# Calculated reflectance at 589 nm and density of states near the Fermi level of crystals that contain nitrogen

PBEsol calculations in VASP gave the reflectance at 589 nm and density of states near the Fermi level listed here for 9 crystals that contain nitrogen.

| crystal | reflectance at 589 nm (%) | DOS within 0.2 eV of the Fermi level (states/eV per atom) |
|---|---|---|
| ZrV3N4 (Pm-3m) | 62.5 | 0.829 |
| Zr2TiMoN2 (Amm2) | 53.3 | 0.580 |
| Zr2HfTiN2 (Amm2) | 48.7 | 0.503 |
| Zr2TiNbN2 (Amm2) | 51.7 | 0.459 |
| ZrHf2N2 (R3m) | 55.1 | 0.439 |
| Zr2TiTaN2 (Amm2) | 50.9 | 0.438 |
| Lu3AlN (Pm-3m) | 58.1 | 0.370 |
| ZrN (rock salt) | 93.4 | 0.324 |
| Al2AsN (Cm) | 32.5 | 0.030 |

In this table, density of states near the Fermi level and reflectance at 589 nm show no clear relation. The highest reflectance at 589 nm belongs to ZrN (93.4 %), the lowest to Al2AsN (32.5 %).